Crystals that contain oxygen, calculated formation energy and band gap

This table holds calculated values of the formation energy and band gap for 12 crystals that contain oxygen. All calculations used PBEsol and were run in VASP.

| crystal | structure | formation energy (eV/atom) | band gap (eV) |
|---|---|---|---|
| LaLuTa2O8 | C2 | -3.30 | 3.90 |
| SrSc2ZrO6 | P2_1/c | -3.29 | 3.03 |
| LaAlO3 | C2/m | -3.26 | 2.99 |
| Ca2ScVO6 | I4/m | -3.06 | 1.60 |
| HfTi2WO8 | Pm | -2.91 | 0.00 |
| NaZr2AlO6 | Pmm2 | -2.89 | 2.26 |
| Zn2SiSnO6 | P2_1/c | -1.88 | 2.14 |
| TiFe2BiO6 | R3 | -1.71 | 0.00 |
| Zn3CuSbO6 | R-3c | -1.15 | 0.00 |
| CrIrBi2O6 | P4mm | -1.14 | 0.00 |
| Cu2SnO4 | spinel | -0.91 | 0.00 |
| MgIr4O8 | R3m | -0.72 | 0.00 |

As a rule, the formation energy tends to be lower where the band gap is larger. An example that does not fit is NaZr2AlO6, whose band gap (2.26 eV) is larger than that of Ca2ScVO6 (1.60 eV), although its formation energy (-2.89 eV/atom) is higher than that of Ca2ScVO6 (-3.06 eV/atom). Of all entries, MgIr4O8 has the highest formation energy (-0.72 eV/atom), while LaLuTa2O8 has the lowest (-3.30 eV/atom).